## Volume per atom, shear modulus and elastic constant C12 for a set of crystals that contain tantalum

The following values of the volume per atom, shear modulus and elastic constant C12 refer to 16 crystals that contain tantalum and were obtained from PET-OMat-S calculations performed with UPET.

```
crystal	structure	volume per atom (Å³)	shear modulus (GPa)	C12 (GPa)
Ta3Nb4N7	I4/mmm	11.0	106	338.01
TaW2MoCN3	P3m1	10.5	220	219.99
HfTa3C4	P4/mmm	11.5	187	217.00
Ta3Nb2VN6	P-6	11.3	154	214.97
TaCr5N6	P-6m2	8.6	179	214.31
Ta2W3CN4	P3m1	10.7	186	205.90
Ti2TaW5	I4/mmm	16.3	49	183.52
TaMo2	P4/mmm	16.5	84	154.52
Ta2CoMo	Heusler	15.7	84	145.88
TaIrSn	half-Heusler	20.1	69	141.79
TaNb2B2	P4/mbm	12.8	167	131.09
Ta3Ga2Mo3C4	P3m1	12.9	119	119.85
BaSrTa2O6	P4/mmm	13.7	74	99.16
TiTaSi	P3_212	16.0	84	96.79
HfTaSi2	R-3m	18.0	43	93.15
TaSbS2	P-6m2	21.1	26	79.72
```

Taken as a whole, the data suggest that a larger volume per atom is usually accompanied by a lower elastic constant C12. One departure from this pattern concerns Ti2TaW5 and TaNb2B2. The volume per atom of Ti2TaW5 is larger (16.3 Å³ against 12.8 Å³), while its elastic constant C12 is higher (183.52 GPa against 131.09 GPa).